The band gap, lattice parameter a and density in the following table were computed in SIESTA 5.4.2 with LDA+U, for 6 crystals of space group I4/m.

```
crystal    band gap (eV)  a (Å)  density (g/cm³)
HfTiPb2O6            2.3  5.607            9.679
Sr2HfSnO6            4.2  5.651            7.221
Sr2TiPbO6            1.7  5.612            6.738
Sr2ZrSnO6            4.0  5.672            6.037
Sr2TiSnO6            3.0  5.552            5.878
Ca2TiPbO6            1.4  5.503            5.832
```

Crystals with a larger band gap mostly have a larger lattice parameter a as well. This does not hold for Sr2TiSnO6 and Sr2TiPbO6. Although Sr2TiSnO6 has a larger band gap, 3.0 eV against 1.7 eV, its lattice parameter a of 5.552 Å is smaller than the 5.612 Å of Sr2TiPbO6. No uniform trend of the lattice parameter a accompanies the steps down the group in Sr2TiSnO6 5.552 Å, Sr2ZrSnO6 5.672 Å, Sr2HfSnO6 5.651 Å.